# Crystals of space group P2_1/m: calculated shear modulus, density and mean nearest-neighbour distance

We calculated the shear modulus, density and mean nearest-neighbour distance of 16 crystals of space group P2_1/m at the SevenNet-0 level with SevenNet. The values are listed in the table below.

| crystal | shear modulus (GPa) | density (g/cm³) | mean nearest-neighbour distance (Å) |
|---|---|---|---|
| BaSrI2F2 | 6.3 | 4.03 | 2.75 |
| HfTiCu3 | 26.1 | 9.28 | 2.61 |
| EuZnAlP2 | 26.1 | 5.02 | 2.55 |
| Pd2SiGe | 21.0 | 8.26 | 2.49 |
| Al2NiPd | 40.0 | 6.74 | 2.47 |
| PdPtSiGe | 20.7 | 10.41 | 2.47 |
| PtIrSi2 | 29.9 | 12.24 | 2.43 |
| Ti2CoPtSi2 | 46.1 | 8.02 | 2.42 |
| NiPd2IrGe2 | 21.3 | 11.34 | 2.41 |
| NiPdSiGe | 25.9 | 7.63 | 2.39 |
| NiRuSiGe | 46.1 | 7.85 | 2.38 |
| NiPdSi2 | 35.8 | 6.69 | 2.36 |
| CoNiSiGe | 32.6 | 7.20 | 2.32 |
| TaWMo2N2 | 72.6 | 13.07 | 2.16 |
| NbVC | 69.0 | 6.68 | 2.08 |
| WMoO6 | 79.5 | 5.37 | 1.85 |

In most cases, a crystal whose mean nearest-neighbour distance is larger has a shear modulus that is lower. The trend does not hold for Al2NiPd and NiPdSiGe. The mean nearest-neighbour distance is larger for Al2NiPd (2.47 Å) than for NiPdSiGe (2.39 Å), but the shear modulus of Al2NiPd, 40.0 GPa, is higher than the 25.9 GPa of NiPdSiGe.